### Density of states near the Fermi level, net spin moment per atom and work function for a set of films with (100) faces that contain copper: calculated values

Calculations with PBE in VASP were carried out for 9 films with (100) faces that contain copper. The table gives the resulting density of states near the Fermi level, net spin moment per atom and work function.

```
crystal            crystal structure                    film  DOS within 0.2 eV of the Fermi level (states/eV per atom)  net moment per atom (μB)  work function (eV)
Co2Cu(100)                    I4/mmm                   6.4 Å                                                        0.9                     1.150               4.373
CoCu(100)                       C2/m                  20.6 Å                                                        1.0                     0.821               4.864
Ni3Cu(100)                    I4/mmm                   5.3 Å                                                        1.5                     0.481               4.857
Co2Cu4Ag(100)                   C2/m                  15.8 Å                                                        0.8                     0.476               4.503
CoCu2O3(100)                       –  8 Å, Co at the surface                                                        0.7                     0.437               5.234
Al3In2Co5Cu5(100)                  –  7 Å, In at the surface                                                        0.9                     0.167               4.258
BaCoCuAs2(100)                 I-4m2                   8.3 Å                                                        0.7                     0.158               3.677
Ti2Al3Co5Cu5(100)                  –  7 Å, Ti at the surface                                                        0.8                     0.132               3.994
Al4Co2Cu3(100)                     –  9 Å, Co at the surface                                                        0.7                     0.130               4.701
```

Of the crystals in the table, Co2Cu(100) has the largest net spin moment per atom at 1.150 μB, and Al4Co2Cu3(100) the smallest at 0.130 μB. There is a general tendency for the net spin moment per atom to be larger in crystals with a higher density of states near the Fermi level. One departure from the trend concerns Ti2Al3Co5Cu5(100) and CoCu2O3(100). With a density of states near the Fermi level of 0.8 states/eV per atom, Ti2Al3Co5Cu5(100) lies above CoCu2O3(100) at 0.7 states/eV per atom, but its net spin moment per atom, 0.132 μB, is smaller than that of CoCu2O3(100), 0.437 μB. The tendency likewise fails for Ni3Cu(100) relative to Co2Cu(100). With values of 1.5 states/eV per atom and 0.9 states/eV per atom, the density of states near the Fermi level of Ni3Cu(100) is higher, whereas its net spin moment per atom (0.481 μB) is smaller than that of Co2Cu(100) (1.150 μB). The 3 crystals that contain aluminium have a mean net spin moment per atom of 0.143 μB, compared with 0.587 μB for the remaining ones.